### Data set: Young's modulus and elastic constant C44 of crystals that contain silicon

This data set lists the Young's modulus and elastic constant C44 of 8 crystals that contain silicon, all calculated with MACE-MPA-0 in MACE 0.3.16.

```
crystal        structure  Young's modulus (GPa)  C44 (GPa)
CoNiSi      half-Heusler                  22.60          7
SiSe2             P3_221                  37.56         16
Pt2Si       antifluorite                 133.94         52
NbSiC2               R3m                 177.88         62
Ti4In2SiO          P-3m1                  86.25         66
MoSiSn            P3_212                 167.99         70
TiCoSi2Ge2           R3m                 146.11         87
Ni6Si2Ge           P-62m                 201.11        100
```

As a rule, though not without exceptions, the crystals whose elastic constant C44 is higher are also those whose Young's modulus is higher. One departure from this trend is TiCoSi2Ge2: its elastic constant C44 of 87 GPa is higher than that of NbSiC2 (62 GPa), yet its Young's modulus, 146.11 GPa, is lower than the 177.88 GPa of NbSiC2. The Young's modulus ranges from 22.60 GPa for CoNiSi up to 201.11 GPa for Ni6Si2Ge.